For 11 crystals of space group Amm2 that contain carbon, the volume per atom, formation energy and maximum atomic spin moment were calculated with PBE using VASP, and the results are collected in the table below. The mean atomic mass needs no calculation, since it follows from the formula alone.

| crystal | volume per atom (Å³) | formation energy (eV/atom) | mean atomic mass (u) | max. spin moment of an atom (μB) |
|---|---|---|---|---|
| Cr6BC3 | 9.07 | −0.162 | 35.88 | 0.0 |
| V3Fe3C4 | 9.21 | 0.189 | 36.84 | 1.4 |
| Cr3Mo3C4 | 9.88 | 0.190 | 49.19 | 0.8 |
| Cr3Ga9C5 | 13.75 | 0.539 | 49.62 | 1.7 |
| TaCr2CN2 | 9.19 | −0.516 | 54.16 | 0.4 |
| Mn5Rh8C4 | 12.33 | 0.259 | 67.41 | 3.9 |
| CoAuC2 | 13.72 | 0.934 | 69.98 | 1.6 |
| MnRu11C4 | 11.69 | 0.284 | 75.92 | 2.6 |
| Cr6Pb5BC | 17.80 | 0.407 | 105.45 | 2.5 |
| Mn3Ir5C2 | 12.96 | 0.279 | 114.99 | 4.0 |
| MnRe11C4 | 12.21 | 0.182 | 134.46 | 0.0 |

- Crystals with a larger maximum atomic spin moment tend to have a higher formation energy as well, although the trend is not perfect.
- Mn5Rh8C4 and CoAuC2 go against this tendency. The maximum atomic spin moment is larger for Mn5Rh8C4 (3.9 μB) than for CoAuC2 (1.6 μB), whereas the formation energy of Mn5Rh8C4, 0.259 eV/atom, is lower than that of CoAuC2, 0.934 eV/atom.
- The same is true of Mn3Ir5C2 and Cr3Ga9C5. With a maximum atomic spin moment of 4.0 μB, Mn3Ir5C2 sits above Cr3Ga9C5 at 1.7 μB, yet the formation energy of Mn3Ir5C2 (0.279 eV/atom) is lower than that of Cr3Ga9C5 (0.539 eV/atom).
- Of the crystals in the table, 4 contain manganese. Their mean maximum atomic spin moment is 2.6 μB, whereas that of the rest is 1.2 μB.